**A table of crystals of space group P6/mmm with their elastic constant C11, shear modulus, elastic constant C44 and elastic constant C13**

The following table gives the calculated elastic constant C11, shear modulus, elastic constant C44 and elastic constant C13 for each of 16 crystals of space group P6/mmm. All values were obtained with SevenNet-l3i5 in SevenNet.

```
crystal   C11 (GPa)  shear modulus (GPa)  C44 (GPa)  C13 (GPa)
NbMoB4       454.59                   90      67.40        210
ZrRh3B2      320.24                   67      91.22        209
ZrRu3B2      341.96                   84     100.23        206
AgRu3Si2     224.17                   41      73.20        182
MnB2         461.95                   60      45.71        167
TiCo6Si6     289.04                   88      80.81        160
MgCo6Si6     270.58                   82      63.12        129
LaRu3Pb2     151.28                   27      34.49        107
TiAl6Co6     264.56                   71      58.24         90
IrPb         195.84                   28      16.55         85
Ni3CuSn2     154.44                   35      39.74         81
Ni3Sn2Sb     150.07                   30      26.84         78
InNi3Sn2     151.62                   35      33.54         76
Ni3AuSn2     172.06                   37      32.53         75
WO3          338.17                  101      51.74         23
MoO3         296.85                   89      44.79         14
```

A higher elastic constant C11 is generally accompanied by a higher shear modulus in this table. Consider, as a counterexample, MnB2 and TiCo6Si6. The elastic constant C11 is 461.95 GPa for MnB2 and 289.04 GPa for TiCo6Si6, whereas the shear modulus is 60 GPa and 88 GPa, so the shear modulus of MnB2 is lower despite its higher elastic constant C11.

The shear modulus is highest for WO3, which reaches 101 GPa, and lowest for LaRu3Pb2, which has 27 GPa. If we separate the 4 crystals that contain tin from the rest, we find a mean shear modulus of 34 GPa for them and of 69 GPa for the others.